### Crystals that contain tantalum, calculated density, formation energy and volume per atom

The table below lists the density, formation energy and volume per atom of 20 crystals that contain tantalum, calculated at the r2SCAN level with VASP.

| crystal | density (g/cm³) | formation energy (eV/atom) | volume per atom (Å³) |
|---|---|---|---|
| TaW2 (Fmmm) | 18.37 | -0.065 | 16.5 |
| TaNb4W2Mo3 (Amm2) | 11.95 | -0.066 | 16.8 |
| TaV2 (cubic Laves) | 10.46 | -0.120 | 15.0 |
| Ta3Si5 (Pmmm) | 9.31 | -0.205 | 15.2 |
| TaNbRe2 (C2/m) | 16.62 | -0.232 | 16.1 |
| TiTaSi2 (Pm) | 7.81 | -0.374 | 15.1 |
| ZrTa2NbSi8 (Amm2) | 6.95 | -0.376 | 15.3 |
| Ti3TaNb4Ru8 (P4mm) | 10.21 | -0.492 | 15.3 |
| TaVS5 (Cmmm) | 2.94 | -0.495 | 31.6 |
| TiTaMoC3 (P3m1) | 9.45 | -0.600 | 10.6 |
| TiTaSi2 (Pmc2_1) | 7.93 | -0.632 | 14.9 |
| Ta6AlSiC4 (P-6m2) | 12.61 | -0.632 | 13.0 |
| HfTa4C5 (Immm) | 14.06 | -0.832 | 11.4 |
| Ta2RuN3 (P-62m) | 12.62 | -0.880 | 11.1 |
| TaNb3P4 (Cc) | 7.63 | -1.080 | 15.9 |
| Ta3NbN4 (C2/m) | 13.48 | -1.283 | 10.6 |
| Sr2TaInO6 (P4/mmm) | 6.82 | -2.908 | 13.8 |
| BaSrTa2O6 (P4/mmm) | 8.43 | -3.164 | 13.4 |
| LuTa2AlO8 (P2) | 8.53 | -3.387 | 11.2 |
| LuTaO4 (Pc) | 9.53 | -3.521 | 12.2 |

Although the formation energy of Ti3TaNb4Ru8 (-0.492 eV/atom) is close to that of TaVS5 (-0.495 eV/atom), their volumes per atom differ markedly: 15.3 Å³ against 31.6 Å³. On the whole, crystals with a higher formation energy also have a larger volume per atom.

TiTaMoC3 and Sr2TaInO6 are an exception: the formation energy of TiTaMoC3 is higher (-0.600 eV/atom against -2.908 eV/atom), but its volume per atom of 10.6 Å³ is smaller than that of Sr2TaInO6 (13.8 Å³). Another departure from the trend is seen with TaV2 and TaVS5. The formation energy of TaV2 is higher than that of TaVS5 (-0.120 eV/atom against -0.495 eV/atom), but the volume per atom of TaV2 is smaller, at 15.0 Å³ compared with 31.6 Å³.